# Table of formation energy, minimum optical phonon frequency and density of states near the Fermi level for crystals that contain molybdenum

We calculated the formation energy, minimum optical phonon frequency and density of states near the Fermi level of 15 crystals that contain molybdenum. The method was PBEsol, and the program was the unnamed code. The calculations do not give the mean atomic mass. We obtain it from the formula.

| crystal | structure | mean atomic mass (u) | formation energy (eV/atom) | min. optical phonon at Γ (cm⁻¹) | DOS within 0.2 eV of the Fermi level (states/eV per atom) |
|---|---|---|---|---|---|
| ZrMo3N4 | C2/m | 54.4 | −0.7125 | −91.8 | 0.510 |
| Zr3MoN4 | Cmmm | 53.2 | −1.5354 | −41.6 | 0.317 |
| ReMoS6 | P4/m | 59.3 | −0.2743 | 54.8 | 0.358 |
| RuMo | Pmma | 98.5 | 0.0549 | 79.2 | 1.222 |
| OsMo3 | Pm-3n | 119.5 | 0.0066 | 92.1 | 1.012 |
| Ti2Mo2SiGe | P4mm | 64.7 | −0.5042 | 121.1 | 0.680 |
| MoP | P6_3/mmc | 63.5 | −0.7420 | 122.5 | 0.432 |
| MoSiC2 | R3m | 37.0 | 0.2816 | 135.5 | 0.395 |
| TiTaMo | I4mm | 108.3 | −0.0792 | 138.2 | 1.399 |
| TiCo6Mo | P-6m2 | 62.2 | −0.2086 | 149.2 | 0.926 |
| TiAl6Mo | P4/mmm | 38.2 | −0.3621 | 149.9 | 0.355 |
| AlNiRuMo | P4mm | 70.7 | −0.3063 | 158.4 | 0.730 |
| CoMoSi4 | P4/mmm | 44.5 | −0.4211 | 160.5 | 0.229 |
| ZrTiIrMo | F-43m | 106.8 | −0.5361 | 162.3 | 0.833 |
| Mo2AlC | P-6m2 | 57.7 | −0.1229 | 184.6 | 0.579 |

In this table, the minimum optical phonon frequency and the formation energy show no clear relation. The minimum optical phonon frequency averages 9.6 cm⁻¹ over the 3 crystals that contain zirconium. Over the other crystals it averages 128.8 cm⁻¹. The minimum optical phonon frequency ranges from −91.8 cm⁻¹ for ZrMo3N4 to 184.6 cm⁻¹ for Mo2AlC. A negative value in this table marks an imaginary phonon frequency. An imaginary frequency means that the structure is not stable in this form.